**Crystals of three elements: density, longitudinal speed of sound, volume per atom and bulk modulus**

Each row gives density, longitudinal speed of sound, volume per atom and bulk modulus for one of 8 crystals of three elements. The values come from PET-OMAD-S calculations in UPET.

| crystal | density (g/cm³) | longitudinal speed of sound (km/s) | volume per atom (Å³) | bulk modulus (GPa) |
|---|---|---|---|---|
| TiNbAl6 (C2/m) | 4.020 | 7.5 | 15.627 | 107 |
| KCu2Se2 (I4/mmm) | 5.216 | 3.4 | 20.636 | 38 |
| Ba3PbSe4 (Pm-3m) | 5.758 | 3.4 | 33.705 | 40 |
| ZnCd4Te5 (R3m) | 5.805 | 3.2 | 32.983 | 41 |
| CaZn3O4 (Pm-3m) | 5.829 | 6.8 | 10.691 | 162 |
| HgCdTe2 (P-4m2) | 6.848 | 2.8 | 34.445 | 39 |
| RbTlO2 (R-3m) | 8.039 | 3.8 | 16.620 | 79 |
| HfNb7N8 (Cmmm) | 9.200 | 7.2 | 10.615 | 297 |

The longitudinal speed of sound ranges from 2.8 km/s for HgCdTe2 to 7.5 km/s for TiNbAl6. Where the longitudinal speed of sound is higher, the volume per atom is mostly smaller. An exception: TiNbAl6 has a higher longitudinal speed of sound than CaZn3O4 (7.5 km/s against 6.8 km/s), yet its volume per atom of 15.627 Å³ is larger than the 10.691 Å³ of CaZn3O4.